## Computed ionisation energy, electron affinity and effective electron mass for a set of sheets that contain sulfur

The following table contains calculated ionisation energy, electron affinity and effective electron mass for 8 sheets that contain sulfur. All calculations used LDA and were run in SIESTA. The crystal structures had previously been relaxed with r2SCAN+D3(BJ).

```
crystal           form  ionisation energy (eV)  electron affinity (eV)  electron mass (mₑ)
In2SeS        2 layers                     5.9                     4.8                 0.2
Sb4Se3S3      2 layers                     5.5                     4.6                 0.2
HfSeS         2 layers                     5.9                     5.4                 0.3
WMoSe2S2  single layer                     5.8                     4.3                 0.4
W2Se3S        2 layers                     5.6                     4.3                 0.4
ZrS2          2 layers                     6.5                     5.5                 0.5
ZrHfTiS6  single layer                     6.3                     5.6                 0.5
PtSn2S6       2 layers                     6.5                     5.1                 0.7
```

The 5 crystals that contain selenium have a mean effective electron mass of 0.3 mₑ, compared with 0.6 mₑ for the remainder. In most cases, a crystal whose ionisation energy is higher also has an effective electron mass that is larger. In2SeS and W2Se3S depart from this trend: In2SeS has the higher ionisation energy (5.9 eV against 5.6 eV), yet its effective electron mass is smaller (0.2 mₑ against 0.4 mₑ).